### Values of bulk modulus and band gap in crystals that contain lithium

The table below lists the bulk modulus and band gap of 12 crystals that contain lithium, all calculated with PBE in the unnamed code.

```
crystal,bulk modulus (GPa),band gap (eV)
LiZnPt2 (P4/mmm),136.9,0.00
Li4GeCS6 (Cm),25.3,1.26
Li2CdGeSe4 (I-42m),33.5,1.32
Li3TlTe3 (Pm-3m),26.6,0.00
LiCuCl2 (P3m1),33.9,1.43
Li2TaNbO6 (P4/m),146.8,2.06
Li3In (Cu3Au type),23.2,0.00
LiGaAsCl (I2_12_12_1),26.4,1.19
LiInTeSe (P3m1),34.5,0.27
Na4LiBr5 (I4/mmm),20.1,4.07
Li2In (Cmcm),28.8,0.00
Li2MgZnAg4 (R-3m),59.1,0.00
```

There is no clear pattern linking the bulk modulus to the band gap in these data. Averaged over the 3 crystals that contain indium, the band gap is 0.09 eV. For the remaining crystals the mean is 1.26 eV.

The band gaps from PBE usually fall below measured values. These calculations say nothing about whether every one of these crystals can be synthesised, and some exist only on paper.